The table below lists the gap between filled and empty levels, change in volume per atom and maximum atomic spin moment of 10 lead-doped crystals, all calculated with r2SCAN in the unnamed plane-wave code.

| crystal | crystal structure | defect | gap between filled and empty levels (eV) | change in volume (%) | max. spin moment of an atom (μB) |
|---|---|---|---|---|---|
| LiNbO3 | R3c | Pb-doped, cell of 40 atoms | 0.00 | 1.66 | 0.18 |
| LiTaO3 | R3c | Pb-doped, cell of 40 atoms | 0.00 | 1.69 | 0.15 |
| LaBi2IO4 | P4/mmm | Pb-doped, cell of 32 atoms | 0.00 | 1.26 | 0.11 |
| SrCaSb | I4/mmm | Pb-doped, cell of 30 atoms | 0.00 | 0.16 | 0.03 |
| GaCuO2 | Pna2_1 | Pb-doped, cell of 32 atoms | 0.06 | 4.36 | 0.37 |
| Ga2Te5 | I4/m | Pb-doped, cell of 56 atoms | 0.07 | 1.15 | 0.12 |
| Sc4C3 | I-43d | Pb-doped, cell of 28 atoms | 0.13 | 1.98 | 0.07 |
| YGaO3 | P6_3cm | Pb-doped, cell of 30 atoms | 0.18 | 4.21 | 0.21 |
| ScN | zinc blende | Pb-doped, cell of 32 atoms | 0.38 | 2.02 | 0.16 |
| K2Al2Sb2O7 | P-3m1 | Pb-doped, cell of 26 atoms | 0.60 | 1.65 | 0.17 |

As a rule of thumb, the change in volume per atom tends to be larger where the maximum atomic spin moment is larger. There are exceptions. Pb-doped K2Al2Sb2O7 goes against this: its maximum atomic spin moment is larger than that of Pb-doped Sc4C3 (0.17 μB against 0.07 μB), yet its change in volume per atom is smaller (1.65 % against 1.98 %). Taking the 3 crystals that contain gallium on their own, their maximum atomic spin moment averages 0.23 μB. For the remaining crystals the mean is 0.12 μB. Looking down the maximum atomic spin moment column, the largest value belongs to Pb-doped GaCuO2 (0.37 μB) and the smallest to Pb-doped SrCaSb (0.03 μB).